Calculated band gaps of crystals of space group I-4

For 10 crystals of space group I-4, the table lists band gaps as calculated at the r2SCAN level in VASP. I took the structures from an earlier relaxation at the PBEsol level. The mean atomic mass needs no calculation. I derived it from the formula of each crystal.

```
crystal     mean atomic mass (u)  band gap (eV)
HfSi5N8                    30.78           3.95
ZrHfTiGeO8                 43.18           3.62
LiGePO4                    24.93           3.29
YV2InO8                    36.13           2.42
Zn4SiSnO8                  38.31           2.31
AgMo2BiO8                  53.06           2.28
AlGa4As5                   68.05           1.20
Ce2NbVO8                   46.01           0.00
CuAg2AsSe4                 83.76           0.00
VAg4O4                     60.71           0.00
```

Where the band gap is larger, the mean atomic mass tends to be lower. ZrHfTiGeO8 and YV2InO8 go against this: ZrHfTiGeO8 has the larger band gap of the two (3.62 eV against 2.42 eV), yet its mean atomic mass is higher (43.18 u against 36.13 u). Among the 3 entries that contain silver, the band gap averages 0.76 eV. The remaining crystals average 2.40 eV.